Table of phonon-limited resistivity at 300 K, density, lattice parameter a and electron mean free path at 300 K for crystals of space group Pm-3m that contain nitrogen

We calculated the phonon-limited resistivity at 300 K, density, lattice parameter a and electron mean free path at 300 K of 10 crystals of space group Pm-3m that contain nitrogen with r2SCAN, using the unnamed code. The results are listed below.

| crystal | resistivity from phonons at 300 K (μΩ cm) | density (g/cm³) | a (Å) | electron mean free path at 300 K (nm) |
|---|---|---|---|---|
| HfTi3CN3 | 18 | 7.625 | 4.3430 | 5 |
| Ca3SiN | 61 | 2.462 | 4.7840 | 4 |
| Ca3SnN | 53 | 3.601 | 4.8860 | 5 |
| La3ScN | 45 | 5.678 | 5.1815 | 3 |
| Ca3GeN | 65 | 3.123 | 4.7914 | 4 |
| Zr3TiN4 | 23 | 6.800 | 4.5176 | 3 |
| Hf3TiN4 | 23 | 11.896 | 4.4689 | 3 |
| Zr4CN3 | 16 | 7.069 | 4.6169 | 6 |
| ZrTi3N4 | 23 | 5.892 | 4.3439 | 3 |
| La3AlN | 41 | 5.734 | 5.0987 | 6 |

The lattice parameter a and the density tend to move in opposite directions: a larger lattice parameter a usually comes with a lower density. The tendency does not hold for La3ScN and Ca3SiN. Although La3ScN has a larger lattice parameter a (5.1815 Å against 4.7840 Å), its density of 5.678 g/cm³ is higher than the 2.462 g/cm³ of Ca3SiN. The lattice parameter a is largest for La3ScN, at 5.1815 Å, and smallest for HfTi3CN3, at 4.3430 Å. The mean lattice parameter a is 4.4184 Å among the 4 crystals that contain titanium and 4.8931 Å among the rest.